The table lists the work function, density of states near the Fermi level and mean nearest-neighbour distance of 8 films with (100) faces, calculated with r2SCAN in VASP.

| crystal | crystal structure | film | work function (eV) | DOS within 0.2 eV of the Fermi level (states/eV per atom) | mean nearest-neighbour distance (Å) |
|---|---|---|---|---|---|
| Ti3Al2Ga(100) | C2/m | 8.4 Å | 4.00 | 1.08 | 2.7661 |
| TaW2Mo2(100) | C2/m | 19.4 Å | 4.35 | 0.56 | 2.6838 |
| ZrAl3(100) | I4/mmm | 8.0 Å | 4.31 | 0.50 | 2.8190 |
| CoP(100) | Pnma | 10.0 Å | 5.21 | 0.46 | 2.1717 |
| NiCu6(100) | C2/m | 4.1 Å | 4.70 | 0.44 | 2.4377 |
| TiPtSi2(100) | Pmn2_1 | 8.0 Å | 4.42 | 0.43 | 2.4964 |
| NiCu5(100) | C2/m | 8.2 Å | 4.86 | 0.43 | 2.4778 |
| YCuAs2(100) | P4/nmm | 3.9 Å | 4.34 | 0.24 | 2.5593 |

As a tendency, the work function is smaller in those crystals whose mean nearest-neighbour distance is larger. TaW2Mo2(100) and YCuAs2(100) depart from this pattern. The mean nearest-neighbour distance is larger for TaW2Mo2(100) (2.6838 Å) than for YCuAs2(100) (2.5593 Å), yet the work function of TaW2Mo2(100), at 4.35 eV, is larger than the 4.34 eV found for YCuAs2(100). No crystal here exceeds CoP(100) in work function, and none falls below Ti3Al2Ga(100).